Calculated with PBEsol+D3(BJ) in GPAW, the Fermi velocities of 6 crystals that contain arsenic are listed here. Structures come from an earlier relaxation with PBEsol. Unlike the other columns, mean atomic mass is taken from the formula, not calculated.

```
crystal,mean atomic mass (u),mean Fermi velocity (×10⁵ m/s)
SnPbAs2 (R3m),119,6.15
GePbAs2 (R3m),107,7.14
SiPbAs2 (R3m),96,6.64
InAs (C2/m),95,10.63
InSbAsP (Pmm2),86,7.35
ZnSiAs2 (R3m),61,4.29
```

Across these crystals, mean atomic mass and Fermi velocity appear unrelated.